**On the distance to the site's neighbours and change in volume per atom of nitrogen-doped crystals**

The table below lists the distance to the site's neighbours and change in volume per atom of 8 nitrogen-doped crystals, as calculated with rVV10 in the unnamed code.

```
crystal    crystal structure                     defect  mean distance to neighbours (Å)  change in volume (%)
NbS2               CdI2 type  N-doped, cell of 27 atoms                             2.02                  -0.1
GeSnO2                P4/nmm  N-doped, cell of 32 atoms                             2.05                  -1.0
WMoSe2S2                  Pm  N-doped, cell of 24 atoms                             2.02                  -1.1
W2Se3S                  P3m1  N-doped, cell of 24 atoms                             2.03                  -1.1
MoTeSe                 P-6m2  N-doped, cell of 24 atoms                             2.03                  -1.5
NbSnSeS3                  Cm  N-doped, cell of 36 atoms                             1.84                  -1.6
HfSnSe2S2               P3m1  N-doped, cell of 24 atoms                             2.09                  -2.0
PdSeS                 P2_1/c  N-doped, cell of 24 atoms                             2.02                  -2.8
```

The change in volume per atom ranged from -2.8 % for N-doped PdSeS to -0.1 % for N-doped NbS2. Within this table, the distance to the site's neighbours showed no consistent dependence on the change in volume per atom.